Crystals of three elements: band gap, elastic constant C12 and effective hole mass

Below you'll find band gap, elastic constant C12 and effective hole mass for 17 crystals of three elements. These are calculated values. I used SIESTA with PBEsol+D3(BJ).

```json
[
  {"crystal": "ZnSnO3 (R32)", "band gap (eV)": 1.0, "C12 (GPa)": 156.78, "hole mass (mₑ)": 1.631},
  {"crystal": "Ca2MgO3 (P-3m1)", "band gap (eV)": 3.9, "C12 (GPa)": 76.88, "hole mass (mₑ)": 0.879},
  {"crystal": "In3BP4 (P-43m)", "band gap (eV)": 0.5, "C12 (GPa)": 66.61, "hole mass (mₑ)": 0.456},
  {"crystal": "LiCuS (half-Heusler)", "band gap (eV)": 1.2, "C12 (GPa)": 56.65, "hole mass (mₑ)": 0.443},
  {"crystal": "Al2SeS (R3m)", "band gap (eV)": 1.1, "C12 (GPa)": 27.80, "hole mass (mₑ)": 0.437},
  {"crystal": "MgZnSe2 (P3m1)", "band gap (eV)": 1.8, "C12 (GPa)": 45.47, "hole mass (mₑ)": 0.362},
  {"crystal": "MgZnSe2 (P6_3mc)", "band gap (eV)": 1.8, "C12 (GPa)": 48.36, "hole mass (mₑ)": 0.352},
  {"crystal": "Al5As2P3 (I-4m2)", "band gap (eV)": 1.3, "C12 (GPa)": 35.88, "hole mass (mₑ)": 0.318},
  {"crystal": "GaInS2 (R3m)", "band gap (eV)": 1.0, "C12 (GPa)": 30.93, "hole mass (mₑ)": 0.268},
  {"crystal": "MgCd4Se5 (I-4m2)", "band gap (eV)": 1.0, "C12 (GPa)": 38.11, "hole mass (mₑ)": 0.252},
  {"crystal": "AlIn5P6 (P3m1)", "band gap (eV)": 1.1, "C12 (GPa)": 53.72, "hole mass (mₑ)": 0.216},
  {"crystal": "Al2SbAs (R3m)", "band gap (eV)": 0.6, "C12 (GPa)": 41.46, "hole mass (mₑ)": 0.206},
  {"crystal": "Zn4Te3Se (P-43m)", "band gap (eV)": 1.2, "C12 (GPa)": 45.68, "hole mass (mₑ)": 0.197},
  {"crystal": "Ga2AsP (P-4m2)", "band gap (eV)": 1.2, "C12 (GPa)": 28.39, "hole mass (mₑ)": 0.151},
  {"crystal": "In2SeS (R3m)", "band gap (eV)": 0.5, "C12 (GPa)": 26.21, "hole mass (mₑ)": 0.146},
  {"crystal": "GaInSe2 (R3m)", "band gap (eV)": 0.3, "C12 (GPa)": 25.83, "hole mass (mₑ)": 0.101},
  {"crystal": "Cd4HgSe5 (I-4m2)", "band gap (eV)": 0.3, "C12 (GPa)": 39.89, "hole mass (mₑ)": 0.096}
]
```

Crystals with a larger effective hole mass mostly have a higher elastic constant C12 as well. It's a tendency, not a rule. The trend breaks for Al2SeS and Zn4Te3Se. Their effective hole masses are 0.437 mₑ and 0.197 mₑ, their elastic constants C12 27.80 GPa and 45.68 GPa. So Al2SeS has the larger effective hole mass but a lower elastic constant C12. Band gaps from PBEsol+D3(BJ) are usually smaller than measured ones.